### Density and lattice parameter a across a set of crystals of the CsCl type

For 10 crystals of the CsCl type, the table gives the density and lattice parameter a obtained from PBE calculations in VASP. Mean atomic masses in the table follow directly from the formulas and are not results of the calculations.

| crystal | density (g/cm³) | mean atomic mass (u) | a (Å) |
|---|---|---|---|
| CsV | 3.52 | 91.9 | 4.4275 |
| LaB | 6.26 | 74.9 | 3.4118 |
| BeTe | 6.07 | 68.3 | 3.3430 |
| TiBr | 6.03 | 63.9 | 3.2776 |
| MnCl | 4.54 | 45.2 | 3.2105 |
| TiAl | 3.84 | 37.4 | 3.1860 |
| TaV | 12.06 | 115.9 | 3.1724 |
| GdN | 10.16 | 85.6 | 3.0358 |
| IrF | 13.38 | 105.6 | 2.9709 |
| BeNi | 6.32 | 33.9 | 2.6113 |

- Where the lattice parameter a is larger, the density is usually lower.
- With a lattice parameter a of 3.4118 Å, LaB exceeds TiAl (3.1860 Å) in this respect, yet the density of LaB, 6.26 g/cm³, is higher than that of TiAl, 3.84 g/cm³.
- Also at odds with the tendency are BeTe and MnCl. With 3.3430 Å against 3.2105 Å, BeTe has the larger lattice parameter a, while its density is higher (6.07 g/cm³ compared with 4.54 g/cm³ for MnCl).
- The lattice parameter a ranges from 2.6113 Å for BeNi to 4.4275 Å for CsV.